Calculations with PW91 in Quantum ESPRESSO 7.5 supplied the density of states near the Fermi level and work function of the 8 films that contain zirconium shown in the table. A relaxation with PBEsol preceded these calculations and supplied the crystal structures.

```
crystal           crystal structure                    film  DOS within 0.2 eV of the Fermi level (states/eV per atom)  work function (eV)
ZrN(001)                  rock salt                   6.8 Å                                                        0.3                2.21
Zr4CN(010)                     Cmmm                  15.3 Å                                                        0.7                3.22
Zr3W2MoC6(11-20)                  –  9 Å, Mo at the surface                                                        0.6                3.71
ZrHf(10-10)                    R-3m                   6.3 Å                                                        1.3                3.72
ZrSi(010)                      Pnma                   5.7 Å                                                        0.4                3.76
ZrWC2(11-20)                      –   9 Å, W at the surface                                                        0.5                3.85
Zr2Ag(001)                   I4/mmm                  17.9 Å                                                        1.0                3.88
ZrTiSi2(010)                 P2_1/m                   5.5 Å                                                        0.5                3.89
```

Across the table, the density of states near the Fermi level and the work function vary without a recognizable connection. Among the crystals listed, ZrHf(10-10) has the highest density of states near the Fermi level, at 1.3 states/eV per atom, and ZrN(001) the lowest density of states near the Fermi level, at 0.3 states/eV per atom.